## Table of net spin moment per atom and band gap, crystals that contain magnesium

This memo covers 9 crystals that contain magnesium. For each, net spin moment per atom and band gap were calculated with PBE, using GPAW 26.7.0. The crystal structures were relaxed beforehand with PBEsol.

```
crystal            net moment per atom (μB)  band gap (eV)
MgGa6Co6 (P6/mmm)                      0.27          0.000
CeLuMgGe2 (Cmmm)                       0.11          0.000
MgCoF4 (Cmmm)                          0.50          0.528
MgMnTe2 (P-4m2)                        1.25          0.648
MgMn3S4 (P-4m2)                        0.00          1.082
MgNiO2 (R-3m)                          0.50          1.263
MgMn3Se4 (P-4m2)                       0.00          1.313
MgNiF4 (Cmmm)                          0.33          1.535
MgMnF4 (Cmmm)                          0.83          2.183
```

The net spin moment per atom does not follow the band gap in any clear way in this set.